The table lists surface energy and mean nearest-neighbour distance for 8 films with (010) faces that contain silicon, calculated with PET-OMAD-S in UPET 0.3.1.

| crystal | crystal structure | film | surface energy (J/m²) | mean nearest-neighbour distance (Å) |
|---|---|---|---|---|
| Si2C(010) | C222_1 | 3.7 Å | 1.048 | 1.837 |
| Y2Si2O7(010) | P2_1/c | 16.2 Å | 1.069 | 1.740 |
| SiGeO4(010) | Cmmm | 15.5 Å | 1.129 | 1.801 |
| PtSi(010) | Pnma | 3.6 Å | 1.410 | 2.409 |
| Si4GeC3(010) | Cm | 4.8 Å | 1.502 | 1.903 |
| PdSi(010) | Pnma | 13.8 Å | 1.510 | 2.408 |
| PdPtSiGe(010) | Pmc2_1 | 12.2 Å | 1.655 | 2.433 |
| NiSi(010) | Pmmn | 9.8 Å | 1.865 | 2.312 |

Crystals with a higher surface energy mostly have a larger mean nearest-neighbour distance as well. Compare NiSi(010) with PtSi(010). With 1.865 J/m², NiSi(010) has a higher surface energy than PtSi(010) (1.410 J/m²), and still its mean nearest-neighbour distance of 2.312 Å is smaller than that of PtSi(010), which is 2.409 Å.